For 12 point defects in crystals that contain caesium, the change in volume per atom, distance to the site's neighbours and maximum atomic spin moment were computed with PBEsol in Quantum ESPRESSO. The table shows them.

| crystal | crystal structure | defect | change in volume (%) | mean distance to neighbours (Å) | max. spin moment of an atom (μB) |
|---|---|---|---|---|---|
| Cs2CrS2 | Ibam | 25% Br | 8.321 | 3.131 | 3.383 |
| Cs2LiInCl6 | Fm-3m | 8.33% O | −1.871 | 2.030 | 0.729 |
| CsAlO2 | I4_1/amd | Hg-doped, −1% biaxial strain in the (001) plane, cell of 32 atoms | 3.290 | 2.173 | 0.122 |
| Cs2MgZnF6 | Fm-3m | Cu-doped, cell of 40 atoms | 0.653 | 2.108 | 0.728 |
| CsO | Immm | N-doped, cell of 32 atoms | 0.564 | 1.357 | 0.305 |
| CsI3 | Pnma | S-doped, cell of 32 atoms | −0.046 | 2.634 | 0.238 |
| CsCuO | Cmcm | 12.5% F | 0.220 | 2.308 | 0.136 |
| Cs2Mg2I3Br3 | Pm | 11.1% Te | −0.549 | 2.853 | 0.356 |
| CsCSN | Pnma | 25% B | −0.163 | 1.317 | 0.236 |
| Cs2InAgF6 | Fm-3m | 16.7% O | −4.398 | 2.016 | 0.401 |
| CsCdF3 | cubic perovskite | 4.17% O | 0.047 | 2.209 | 0.765 |
| Cs2IF | P4/mbm | Se-doped, cell of 32 atoms | −1.113 | 4.018 | 0.712 |

The maximum atomic spin moment does not follow the distance to the site's neighbours in any clear way in this set.